Crystals of space group Pbam: band gaps

For 6 crystals of space group Pbam, the table gives band gaps as calculated with PBE0@PBE in GPAW. Before these calculations, all structures had been relaxed with PBEsol. Unlike the other columns, the mean atomic mass comes from the formula alone.

\begin{tabular}{lrr}
\hline
crystal & band gap (eV) & mean atomic mass (u) \\
\hline
Ta2Pt3Se8 & 1.9 & 121.45 \\
Ba2PbO4 & 3.2 & 77.98 \\
Sr2PbO4 & 3.3 & 63.78 \\
Ca2PbO4 & 3.4 & 50.19 \\
Al4Bi2O9 & 4.7 & 44.66 \\
Mg2SnO4 & 5.3 & 33.05 \\
\hline
\end{tabular}

The order by mean atomic mass is that by band gap, turned around exactly. The series Ca2PbO4 3.4 eV, Sr2PbO4 3.3 eV, Ba2PbO4 3.2 eV replaces one element by the next in its group, and each step lowers the band gap. The band gap ranges from 1.9 eV for Ta2Pt3Se8 to 5.3 eV for Mg2SnO4.